A table of minimum direct gap and effective electron mass for crystals that contain boron

This table covers 9 crystals that contain boron. The minimum direct gap and effective electron mass shown for each were computed with PBE, and the runs were done in CP2K. The structures used here come from an earlier relaxation with r2SCAN.

| crystal | structure | minimum direct gap (eV) | electron mass (mₑ) |
|---|---|---|---|
| GaInBN3 | P3m1 | 1.00 | 0.172 |
| YGaBN3 | P3m1 | 1.73 | 0.223 |
| Sc2InBN4 | P3m1 | 1.06 | 0.304 |
| GaB2PN2 | P3m1 | 0.85 | 0.333 |
| AlB2PN2 | P3m1 | 1.39 | 0.403 |
| AlGaBN3 | P3m1 | 3.40 | 0.407 |
| AlBP2 | P3m1 | 0.92 | 0.435 |
| AlB3N4 | P-4m2 | 3.50 | 0.468 |
| YScBN3 | Pm | 1.01 | 0.683 |

The minimum direct gap is largest for AlB3N4, with 3.50 eV, and smallest for GaB2PN2, with 0.85 eV. In this table there is no clear relation between the minimum direct gap and the effective electron mass. The 4 crystals that contain aluminium have a mean minimum direct gap of 2.30 eV, and the others one of 1.13 eV. With almost equal minimum direct gap (1.00 eV for GaInBN3, 1.01 eV for YScBN3), these two still differ clearly in effective electron mass: 0.172 mₑ against 0.683 mₑ.